### Crystals of space group Imm2: formation energy, density of states near the Fermi level and volume per atom

Calculated values (vdW-DF-C09, SIESTA 5.4.2) of the formation energy, density of states near the Fermi level and volume per atom for 10 crystals of space group Imm2 follow. The formula alone determines the mean atomic mass given in the table.

```
crystal    formation energy (eV/atom)  DOS within 0.2 eV of the Fermi level (states/eV per atom)  volume per atom (Å³)  mean atomic mass (u)
GeSn3C2                        0.6877                                                        0.1                 20.10                 75.46
ZrHfW2Mo2                     -0.1321                                                        0.5                 17.97                138.22
HfTiMoN3                      -1.7391                                                        0.4                 10.34                 60.72
Si3GeC2                        0.1069                                                        0.1                 13.27                 30.15
Sr2IrS2O2                     -1.7411                                                        0.4                 18.17                 66.23
GePb3C2                        1.1774                                                        0.2                 23.12                119.71
ZrHfTiN3                      -2.2410                                                        0.4                 11.01                 59.93
Sr2TaS2O2                     -2.4495                                                        0.4                 19.30                 64.62
HfTiNbN3                      -2.0125                                                        0.4                 10.56                 60.21
Sr2OsS2O2                     -1.7978                                                        0.4                 18.08                 65.94
```

The largest volume per atom in the table belongs to GePb3C2 (23.12 Å³), the smallest to HfTiMoN3 (10.34 Å³). As a rule, a larger volume per atom goes with a higher mean atomic mass, though not in every case. Si3GeC2 goes against this: its volume per atom is larger than that of HfTiMoN3 (13.27 Å³ against 10.34 Å³), yet its mean atomic mass is lower (30.15 u against 60.72 u). The trend fails for Sr2TaS2O2 and ZrHfW2Mo2 as well: although Sr2TaS2O2 has the larger volume per atom of the two (19.30 Å³, compared with 17.97 Å³ for ZrHfW2Mo2), its mean atomic mass of 64.62 u is lower than the 138.22 u of ZrHfW2Mo2. Compare ZrHfW2Mo2 and Sr2OsS2O2: volume per atom 17.97 Å³ and 18.08 Å³, mean atomic mass 138.22 u and 65.94 u. Similar in one, clearly apart in the other. Mean volume per atom: 10.64 Å³ for the 3 crystals that contain titanium, 18.57 Å³ for the rest.